Germanium-doped crystals: substitution energy and density of states near the Fermi level

Below are the substitution energy and density of states near the Fermi level for 9 germanium-doped crystals, calculated with PBEsol as implemented in GPAW.

```json
[
  {"crystal": "InBP2", "crystal structure": "R3m", "defect": "Ge-doped, cell of 28 atoms", "substitution energy (eV)": -0.1, "DOS within 0.4 eV of the Fermi level (states/eV per atom)": 0.16},
  {"crystal": "TaNbAl6", "crystal structure": "C2/m", "defect": "Ge-doped, cell of 24 atoms", "substitution energy (eV)": 0.6, "DOS within 0.4 eV of the Fermi level (states/eV per atom)": 0.21},
  {"crystal": "CaIn2Si2", "crystal structure": "Cmm2", "defect": "Ge-doped, cell of 30 atoms", "substitution energy (eV)": -0.4, "DOS within 0.4 eV of the Fermi level (states/eV per atom)": 0.22},
  {"crystal": "AlFe2O4", "crystal structure": "spinel", "defect": "Ge-doped, cell of 28 atoms", "substitution energy (eV)": 3.2, "DOS within 0.4 eV of the Fermi level (states/eV per atom)": 0.41},
  {"crystal": "Al", "crystal structure": "P6_3/mmc", "defect": "Ge-doped, +2% biaxial strain in the (0001) plane, cell of 36 atoms", "substitution energy (eV)": 0.3, "DOS within 0.4 eV of the Fermi level (states/eV per atom)": 0.42},
  {"crystal": "Ca2LiTl", "crystal structure": "Heusler", "defect": "Ge-doped, cell of 32 atoms", "substitution energy (eV)": -0.4, "DOS within 0.4 eV of the Fermi level (states/eV per atom)": 0.50},
  {"crystal": "Rh2Bi", "crystal structure": "antifluorite", "defect": "Ge-doped, cell of 24 atoms", "substitution energy (eV)": -1.3, "DOS within 0.4 eV of the Fermi level (states/eV per atom)": 0.59},
  {"crystal": "ZnAlPt6", "crystal structure": "P4/mmm", "defect": "Ge-doped, cell of 32 atoms", "substitution energy (eV)": 1.5, "DOS within 0.4 eV of the Fermi level (states/eV per atom)": 0.67},
  {"crystal": "Cr3Si", "crystal structure": "Pm-3n", "defect": "Ge-doped, cell of 32 atoms", "substitution energy (eV)": 0.9, "DOS within 0.4 eV of the Fermi level (states/eV per atom)": 0.69}
]
```

Looking at the substitution energy, the extremes are Ge-doped AlFe2O4 at 3.2 eV and Ge-doped Rh2Bi at −1.3 eV. There is no obvious connection between the density of states near the Fermi level and the substitution energy across these crystals. For the 4 crystals that contain aluminium, the mean substitution energy is 1.4 eV. The rest of the table averages −0.3 eV. The defect energies are for neutral defects, with atoms exchanged with the pure elements.